For 14 crystals of space group P-6, formation energy, net spin moment per atom outside the frozen 4f shells and volume per atom were computed using PBE in VASP, and the results are collected below.

| crystal | formation energy (eV/atom) | net moment per atom, without frozen 4f (μB) | volume per atom (Å³) |
|---|---|---|---|
| Tb2Fe9Ni3As7 | -0.38 | 0.2 | 13.73 |
| Tb2Ni12As7 | -0.54 | 0.0 | 13.85 |
| Li9Tb2Co3As7 | -0.56 | 0.1 | 15.39 |
| Pr7In6Ni5Ge3 | -0.60 | 0.0 | 22.76 |
| Nd2Co12As3P4 | -0.61 | 0.3 | 13.03 |
| Dy5Mn9As7 | -0.62 | 1.0 | 16.82 |
| Pr2Fe12P7 | -0.66 | 0.0 | 12.48 |
| Sm2Mn12P7 | -0.68 | 0.8 | 13.02 |
| Tb2Mn12P7 | -0.71 | 0.8 | 12.83 |
| Dy2Mn12P7 | -0.71 | 0.8 | 12.78 |
| Dy2Fe12P7 | -0.73 | 0.0 | 12.03 |
| Ho2Fe12P7 | -0.74 | 0.0 | 11.99 |
| Pr2Co12P7 | -0.74 | 0.3 | 12.42 |
| Er2Ni12P7 | -0.78 | 0.0 | 12.29 |

At 22.76 Å³, the volume per atom of Pr7In6Ni5Ge3 is the largest in the set, while Ho2Fe12P7 sits at the bottom with 11.99 Å³. A larger volume per atom tends to come with a higher formation energy in this set. Pr7In6Ni5Ge3 and Tb2Fe9Ni3As7 go against this: Pr7In6Ni5Ge3 has the larger volume per atom (22.76 Å³ against 13.73 Å³), yet its formation energy is lower, -0.60 eV/atom against -0.38 eV/atom. The 9 crystals that contain phosphorus have a mean volume per atom of 12.54 Å³. The others average 16.51 Å³.